### Calculated mean nearest-neighbour distance and density of crystals that contain nitrogen

The table lists the mean nearest-neighbour distance and density of 19 crystals that contain nitrogen, calculated with PBE in VASP. Unlike the other columns, the mean atomic mass was not calculated but taken from the formula.

| crystal | mean nearest-neighbour distance (Å) | density (g/cm³) | mean atomic mass (u) |
|---|---|---|---|
| KSbN2O8 (R-3) | 1.56 | 3.5 | 26.41 |
| B4SbN3 (Cm) | 1.58 | 3.9 | 25.88 |
| BeSiN2 (P-6m2) | 1.69 | 2.8 | 16.28 |
| B3AsN2 (I-4m2) | 1.71 | 4.5 | 22.56 |
| In2B2PN3 (Cm) | 1.75 | 5.4 | 40.53 |
| Ge3Sn3N8 (Pm) | 1.91 | 5.5 | 49.01 |
| GaAlN2 (P-3m1) | 1.91 | 4.8 | 31.18 |
| TiMoN (I-4m2) | 2.08 | 7.2 | 52.61 |
| LaSc4Al2N7 (I4mm) | 2.08 | 4.7 | 33.62 |
| ZrTa2CN2 (Cm) | 2.12 | 11.0 | 82.19 |
| NbVCN (Pmm2) | 2.16 | 6.9 | 42.47 |
| HfTiN2 (Pmmn) | 2.18 | 9.9 | 63.59 |
| BaMg2N2 (P2/m) | 2.21 | 3.9 | 42.79 |
| AlGa6As5N2 (Cm) | 2.22 | 5.1 | 60.57 |
| Ta2N (P6_3/mmc) | 2.24 | 15.3 | 125.30 |
| ZrHf5N6 (C2/m) | 2.26 | 12.6 | 88.98 |
| Zr2Hf3CN4 (R3m) | 2.28 | 10.8 | 78.60 |
| ZrHfN2 (P-3m1) | 2.28 | 10.4 | 74.43 |
| YScN2 (R-3m) | 2.34 | 5.1 | 40.47 |

The mean nearest-neighbour distance is largest for YScN2 and smallest for KSbN2O8. In most cases, the crystals with the larger mean nearest-neighbour distance also have the higher mean atomic mass. The tendency does not hold for YScN2 and ZrTa2CN2. Although YScN2 has a larger mean nearest-neighbour distance, 2.34 Å compared with 2.12 Å, its mean atomic mass of 40.47 u is lower than the 82.19 u of ZrTa2CN2. The mean nearest-neighbour distance is almost equal for AlGa6As5N2 (2.22 Å) and Ta2N (2.24 Å), whereas the mean atomic mass is 60.57 u and 125.30 u, respectively. With PBE, calculated volumes usually exceed measured ones slightly. The densities are correspondingly slightly too low.